Below are calculated gap between filled and empty levels and maximum atomic spin moment for 6 point defects in crystals that contain phosphorus. Method: PBEsol, program: unnamed code.

\begin{tabular}{lrrrr}
\hline
crystal & crystal structure & defect & gap between filled and empty levels (eV) & max. spin moment of an atom (μB) \\
\hline
GaP & wurtzite & 6.25\% Se & 0.016 & 0.2 \\
Mg2PN3 & Cmc2\_1 & 6.25\% Sb & 0.354 & 0.2 \\
Al5In2As4P3 & R3m & In vacancy (next to 1 As and 3 P), cell of 41 atoms & 0.000 & 0.3 \\
InP & zinc blende & Ti-doped, cell of 32 atoms & 0.000 & 0.6 \\
AlPO4 & I-4 & Pb-doped, −1\% biaxial strain in the (001) plane, cell of 48 atoms & 0.325 & 0.1 \\
GaIn3P4 & Amm2 & Ti-doped, cell of 32 atoms & 0.000 & 0.6 \\
\hline
\end{tabular}

3 of the crystals contain indium. Their gap between filled and empty levels averages 0.000 eV, while the others come to 0.232 eV. Gap between filled and empty levels and maximum atomic spin moment tend to move in opposite directions here. The crystals with a larger gap between filled and empty levels mostly show a smaller maximum atomic spin moment. Compare Mg2PN3 with 6.25% Sb and Pb-doped AlPO4: Mg2PN3 with 6.25% Sb has a gap between filled and empty levels of 0.354 eV and Pb-doped AlPO4 one of 0.325 eV, so Mg2PN3 with 6.25% Sb has the larger gap between filled and empty levels. Its maximum atomic spin moment is larger, though: 0.2 μB for Mg2PN3 with 6.25% Sb, 0.1 μB for Pb-doped AlPO4.